### Results for crystals that contain scandium: maximum zone-centre phonon frequency without LO shift and volume per atom

Below are the maximum zone-centre phonon frequency without LO shift and volume per atom for 14 crystals that contain scandium. I obtained every value from PET-OMat-S calculations run in UPET 0.3.1.

```
crystal              max. phonon at Γ, no LO shift (cm⁻¹)  volume per atom (Å³)
ScCd (CsCl type)                                   165.92                 22.28
YScSi (I4/mmm)                                     265.35                 22.82
Sc2NiO4 (I4/mmm)                                   775.87                 11.18
Sc2Ni2SnS (R3m)                                    262.87                 17.59
Sc2Ni2SnSe (R3m)                                   249.17                 18.24
ScTaPb2O6 (Pmm2)                                   721.31                 14.19
Sc2GeSe4 (I-4m2)                                   251.86                 23.92
Sc2Ni2Br3N3 (P-6m2)                                425.01                 16.70
LuScMn2O6 (P-3m1)                                  725.93                 11.92
ScIn3Pt2 (R3m)                                     186.83                 22.50
Sc4Ga3N7 (Cm)                                      631.10                 10.90
ScAlGa6N8 (C2/m)                                   635.37                  9.87
Ca2ScTaO6 (I4/m)                                   829.69                 12.67
La2YScO6 (P4/mmm)                                  736.83                 14.81
```

As far as I can see, the volume per atom tends to run against the maximum zone-centre phonon frequency without LO shift: where the maximum zone-centre phonon frequency without LO shift is higher, the volume per atom is usually smaller. The trend fails for Ca2ScTaO6 and ScAlGa6N8. Ca2ScTaO6 leads in maximum zone-centre phonon frequency without LO shift, 829.69 cm⁻¹ to 635.37 cm⁻¹, and yet its volume per atom of 12.67 Å³ is larger than the 9.87 Å³ of ScAlGa6N8. Another exception comes from La2YScO6 and Sc4Ga3N7. Although La2YScO6 has the higher maximum zone-centre phonon frequency without LO shift of the two (736.83 cm⁻¹ versus 631.10 cm⁻¹), its volume per atom (14.81 Å³) is larger than that of Sc4Ga3N7 (10.90 Å³). Although Sc2Ni2SnSe (249.17 cm⁻¹) and Sc2GeSe4 (251.86 cm⁻¹) are nearly equal in maximum zone-centre phonon frequency without LO shift, they differ clearly in volume per atom, with 18.24 Å³ and 23.92 Å³ respectively. The 5 crystals that contain oxygen have a mean volume per atom of 12.95 Å³, while the others average 18.31 Å³. I find the largest volume per atom for Sc2GeSe4, at 23.92 Å³, and the smallest volume per atom for ScAlGa6N8, at 9.87 Å³. Some of these crystals exist only on paper, and calculations of this kind cannot show whether each of them can be made.